The following table gathers 10 crystals of space group Fm-3m. For each of them, the Debye temperature, elastic constant C11 and minimum optical phonon frequency were obtained by calculation with PBE in VASP.

| crystal | elastic Debye temperature (K) | C11 (GPa) | min. optical phonon at Γ (cm⁻¹) |
|---|---|---|---|
| Cs2SnBr6 | 97.49 | 12 | 20 |
| Rb2PtBr6 | 108.95 | 15 | 15 |
| Rb2WCl6 | 131.20 | 16 | 38 |
| Cs2LiLaCl6 | 162.57 | 26 | 21 |
| Rb2SiF6 | 199.25 | 29 | 56 |
| Cs2AgAsCl6 | 170.60 | 36 | 45 |
| Cs2NaYF6 | 242.44 | 50 | 63 |
| Mg7Ta | 351.00 | 72 | 90 |
| Ba2MgTeO6 | 461.11 | 178 | 117 |
| Ba2ZrNbO6 | 501.85 | 303 | 102 |

The highest minimum optical phonon frequency in the table belongs to Ba2MgTeO6 (117 cm⁻¹), the lowest to Rb2PtBr6 (15 cm⁻¹). The minimum optical phonon frequency tends to follow the Debye temperature. Crystals whose Debye temperature is higher mostly show a higher minimum optical phonon frequency, though not in every case. Exceptions exist, and Rb2PtBr6 and Cs2SnBr6 provide one. Although Rb2PtBr6 has the higher Debye temperature of the two, 108.95 K against 97.49 K, its minimum optical phonon frequency of 15 cm⁻¹ is lower than that of Cs2SnBr6, 20 cm⁻¹. Among the 4 crystals that contain caesium, the mean minimum optical phonon frequency is 37 cm⁻¹. The remaining crystals have a mean of 70 cm⁻¹.